We ran PBEsol calculations in Quantum ESPRESSO on 9 crystals of space group Pm that contain arsenic, and what you see in the table are the resulting density, mean nearest-neighbour distance and formation energy. Unlike the other values, the mean atomic mass doesn't come from a calculation. The formula fixes it.

| crystal | density (g/cm³) | mean nearest-neighbour distance (Å) | formation energy (eV/atom) | mean atomic mass (u) |
|---|---|---|---|---|
| AlGa3As3P | 4.6 | 2.4077 | -0.364 | 61.5 |
| Al3In5Sb6AsP | 5.1 | 2.6212 | -0.110 | 93.2 |
| AlGa3As3N | 5.1 | 2.1906 | -0.302 | 59.4 |
| AlGa2InSb2As2 | 5.2 | 2.5299 | -0.176 | 84.3 |
| Ga2In2As3P | 5.3 | 2.4602 | -0.244 | 78.1 |
| AlIn7Sb7As | 5.5 | 2.7346 | -0.084 | 109.9 |
| AlSb3As3P | 5.8 | 2.6177 | -0.002 | 81.0 |
| AlIn7AsN7 | 6.5 | 2.1174 | -0.081 | 62.7 |
| FeOsSb3As | 9.9 | 2.4784 | -0.065 | 114.4 |

The density spans from 4.6 g/cm³ for AlGa3As3P up to 9.9 g/cm³ for FeOsSb3As. Now compare density with formation energy: crystals with a higher density mostly have a higher formation energy too. Against the trend, Ga2In2As3P has a higher density than Al3In5Sb6AsP, 5.3 g/cm³ against 5.1 g/cm³, and a formation energy that is lower, -0.244 eV/atom against -0.110 eV/atom. The 4 crystals that contain gallium have a mean density of 5.0 g/cm³, and the rest have one of 6.6 g/cm³.